# A table of lattice parameter a, Fermi velocity and density of states near the Fermi level for crystals with the rock-salt structure that contain antimony

In this example, GPAW 26.7.0 and PBE were used to calculate the lattice parameter a, Fermi velocity and density of states near the Fermi level for 8 crystals with the rock-salt structure that contain antimony, and the results are collected in the table below. Unlike the other columns, the mean atomic mass comes from the formula alone, not from the calculations.

```
crystal  mean atomic mass (u)   a (Å)  mean Fermi velocity (×10⁵ m/s)  DOS within 0.2 eV of the Fermi level (states/eV per atom)
NiSb                     90.2  5.2562                            8.52                                                      0.657
TiSb                     84.8  5.5961                            3.42                                                      1.079
SiSb                     74.9  5.6492                           14.04                                                      0.440
AlSb                     74.4  5.7500                            8.79                                                      0.588
GaSb                     95.7  5.7923                           11.29                                                      0.592
SbSe                    100.4  5.9888                           10.94                                                      0.722
CdSb                    117.1  6.0093                           10.24                                                      0.567
InSb                    118.3  6.1254                            9.76                                                      0.658
```

Looking down the column, InSb has the largest lattice parameter a in the table (6.1254 Å), while NiSb has the smallest (5.2562 Å). As a general pattern, the mean atomic mass tends to be higher where the lattice parameter a is larger. Some crystals may not follow it. Not every pair follows it. Compare AlSb and NiSb: the lattice parameter a of AlSb is 5.7500 Å, that of NiSb is 5.2562 Å, but for the mean atomic mass we find 74.4 u for AlSb and 90.2 u for NiSb, so the mean atomic mass of AlSb is lower. A clear trend appears in AlSb 5.7500 Å, GaSb 5.7923 Å, InSb 6.1254 Å. Going down the group for the one element that changes, the lattice parameter a goes up at every step.